Calculations with r2SCAN+rVV10 in the unnamed code supply the distance to the site's neighbours, density of states near the Fermi level and change in volume per atom of 7 point defects in crystals that contain sulfur, and these values make up the table below.

```
crystal    crystal structure                      defect  mean distance to neighbours (Å)  DOS within 0.4 eV of the Fermi level (states/eV per atom)  change in volume (%)
HfTaSeS3                P3m1   Y-doped, cell of 24 atoms                           2.6378                                                        0.3                   0.1
Cd2SeS                P4/nmm  Cl-doped, cell of 32 atoms                           2.8732                                                        0.1                   0.9
TaW3Se4S4               P3m1  Sb-doped, cell of 36 atoms                           2.7071                                                        0.3                   2.2
ReWTeS3               P2_1/m  Cl-doped, cell of 24 atoms                           2.7782                                                        0.3                  -0.1
TaS2                     R3m  Br-doped, cell of 24 atoms                           2.6990                                                        0.4                   2.0
Co5NiS8                F-43m  Au-doped, cell of 56 atoms                           2.3397                                                        0.6                   1.5
VPt3S8                 P-3m1  Ta-doped, cell of 36 atoms                           2.4631                                                        0.4                   2.2
```

The largest distance to the site's neighbours in the table belongs to Cl-doped Cd2SeS (2.8732 Å), the smallest to Au-doped Co5NiS8 (2.3397 Å). The distance to the site's neighbours and the density of states near the Fermi level tend to move in opposite directions: where the distance to the site's neighbours is larger, the density of states near the Fermi level is mostly lower.

The tendency does not hold in every case. Compare Br-doped TaS2 and Y-doped HfTaSeS3: the former has the larger distance to the site's neighbours (2.6990 Å against 2.6378 Å), but its density of states near the Fermi level is higher (0.4 states/eV per atom against 0.3 states/eV per atom). Grouping the table, we obtain a mean distance to the site's neighbours of 2.7394 Å for the 3 crystals that contain selenium and of 2.5700 Å for all others.